**Volume per atom, density and formation energy across crystals of four elements**

The following table gives volume per atom, density and formation energy for 13 crystals of four elements. The values were obtained from PET-OMat-S+D3(BJ) calculations performed with UPET 0.3.1. Mean atomic mass is included as a quantity fixed by the formula, independent of the calculations.

```
crystal       structure  volume per atom (Å³)  mean atomic mass (u)  density (g/cm³)  formation energy (eV/atom)
AlGaInN3           C2/m                  10.1                    42              6.9                      −0.391
YAlIn2N4           Ama2                  14.8                    50              5.6                      −0.750
TaCu3SeS3           R3m                  20.1                    68              5.6                      −0.571
Ti2Cd2P3Cl3        C2/m                  20.5                    52              4.2                      −0.703
Mg4TeSe2S            Pm                  26.4                    52              3.3                      −1.177
CdCu2SiTe4         Ama2                  27.4                    97              5.9                      −0.071
BiSb3Te3S3          R3m                  28.2                   105              6.2                      −0.215
BiSb3Te3Se3          Cm                  29.5                   119              6.7                      −0.249
In4TeSe2S            Pm                  30.3                    97              5.3                      −0.455
Zn2Hg3Te4Se          Cm                  31.0                   132              7.1                      −0.220
Ga3In3Te4Se2         Cm                  31.2                   102              5.4                      −0.345
Cd5HgTe3Se3          Cm                  31.8                   115              6.0                      −0.375
CsRbPb2Br6       Pmn2_1                  36.4                   111              5.1                      −1.563
```

As a rule, though not without exception, the crystals with a higher mean atomic mass also show a larger volume per atom. The tendency does not hold for BiSb3Te3Se3 compared with Ga3In3Te4Se2. Although the mean atomic mass of BiSb3Te3Se3 is higher, 119 u as opposed to 102 u, its volume per atom of 29.5 Å³ is smaller than the 31.2 Å³ of Ga3In3Te4Se2. Zn2Hg3Te4Se and CsRbPb2Br6 also do not follow the trend. The mean atomic mass is higher for Zn2Hg3Te4Se (132 u) than for CsRbPb2Br6 (111 u), while the volume per atom of Zn2Hg3Te4Se (31.0 Å³) is smaller than that of CsRbPb2Br6 (36.4 Å³). Of all entries, the volume per atom is largest for CsRbPb2Br6, at 36.4 Å³, and smallest for AlGaInN3, at 10.1 Å³. Of the crystals listed, 8 contain tellurium. Their mean volume per atom is 29.5 Å³, while that of the others is 20.4 Å³. Whether all of these crystals can be made is not addressed by calculations of this type, and some of them are purely hypothetical.